Calculated substitution energy, change in volume per atom and distance to the site's neighbours of point defects in crystals that contain silicon

Each row gives substitution energy, change in volume per atom and distance to the site's neighbours for one of 9 point defects in crystals that contain silicon. The values come from SevenNet-0+D3(BJ) calculations in SevenNet.

```
crystal    crystal structure                      defect  substitution energy (eV)  change in volume (%)  mean distance to neighbours (Å)
Mg2SiSnN4                I-4  Cu-doped, cell of 32 atoms                      3.48                  -0.6                            2.099
CrSiTe3                  R-3  Ge-doped, cell of 30 atoms                      0.11                  -0.2                            2.567
MgZnSi2O6                 R3  Ga-doped, cell of 40 atoms                      0.70                  -0.1                            1.925
SiSn             zinc blende  Sb-doped, cell of 32 atoms                      0.20                   0.1                            2.600
In2Si2O7                C2/m  Te-doped, cell of 55 atoms                      2.76                   0.4                            2.219
Si5GeN8                   Pm   C-doped, cell of 42 atoms                      3.70                   0.8                            1.747
TiSi2O6                   C2   F-doped, cell of 36 atoms                      0.76                   1.1                            1.886
SiO2                I4_1/amd  Ge-doped, cell of 30 atoms                      3.36                   2.6                            1.858
Si3N4                 P6_3/m   S-doped, cell of 28 atoms                      3.29                   4.5                            2.110
```

For Sb-doped SiSn the distance to the site's neighbours is 2.600 Å, the largest value here. For C-doped Si5GeN8 it is 1.747 Å, the smallest value. In most cases, the crystal with the higher substitution energy has the smaller distance to the site's neighbours. The tendency does not hold for Cu-doped Mg2SiSnN4 and F-doped TiSi2O6. Here Cu-doped Mg2SiSnN4 has the higher substitution energy, 3.48 eV against 0.76 eV, but a larger distance to the site's neighbours, 2.099 Å against 1.886 Å. Another case is Te-doped In2Si2O7 compared with Ga-doped MgZnSi2O6. Te-doped In2Si2O7 has the higher substitution energy of the two, 2.76 eV, while Ga-doped MgZnSi2O6 has 0.70 eV. However, the distance to the site's neighbours of Te-doped In2Si2O7 is 2.219 Å, which is larger than the value for Ga-doped MgZnSi2O6, 1.925 Å. Only neutral defects are considered. The reference for exchanged atoms is the pure elements.